Calculated Young's modulus and minimum optical phonon frequency of crystals of four elements

The table below lists Young's modulus and minimum optical phonon frequency for 9 crystals of four elements, all calculated with SevenNet-0 in SevenNet.

<table>
<tr><th>crystal</th><th>structure</th><th>Young's modulus (GPa)</th><th>min. optical phonon at Γ (cm⁻¹)</th></tr>
<tr><td>LiCuAgSe2</td><td>C2/m</td><td>40</td><td>−36</td></tr>
<tr><td>SrCaCr2Bi4</td><td>P4mm</td><td>32</td><td>27</td></tr>
<tr><td>Sc2AlCu3O6</td><td>C2/m</td><td>135</td><td>33</td></tr>
<tr><td>Rb2MoAsP</td><td>Immm</td><td>58</td><td>35</td></tr>
<tr><td>Al4SbAs2P</td><td>P3m1</td><td>70</td><td>43</td></tr>
<tr><td>AlIn4AsP4</td><td>Cm</td><td>72</td><td>54</td></tr>
<tr><td>ZnIn6SiN8</td><td>P3m1</td><td>136</td><td>66</td></tr>
<tr><td>Nb2WCN2</td><td>P3m1</td><td>313</td><td>87</td></tr>
<tr><td>Na2V3MnO8</td><td>R3</td><td>83</td><td>88</td></tr>
</table>

Of the crystals listed, Na2V3MnO8 has the highest minimum optical phonon frequency, 88 cm⁻¹, and LiCuAgSe2 the lowest, −36 cm⁻¹. In most cases, a crystal whose minimum optical phonon frequency is higher also has a higher Young's modulus. Compared with Sc2AlCu3O6, Al4SbAs2P has a higher minimum optical phonon frequency, 43 cm⁻¹ against 33 cm⁻¹. Even so, its Young's modulus of 70 GPa is lower than that of Sc2AlCu3O6, 135 GPa. Nb2WCN2 and Na2V3MnO8 have nearly the same minimum optical phonon frequency, 87 cm⁻¹ and 88 cm⁻¹, but clearly different Young's moduli, 313 GPa and 83 GPa.

Imaginary phonon frequencies appear in the table with a negative sign. If one is present, the structure is not stable in the form shown. Whether each of these crystals can actually be made is not shown by such calculations. Some of them exist only on paper.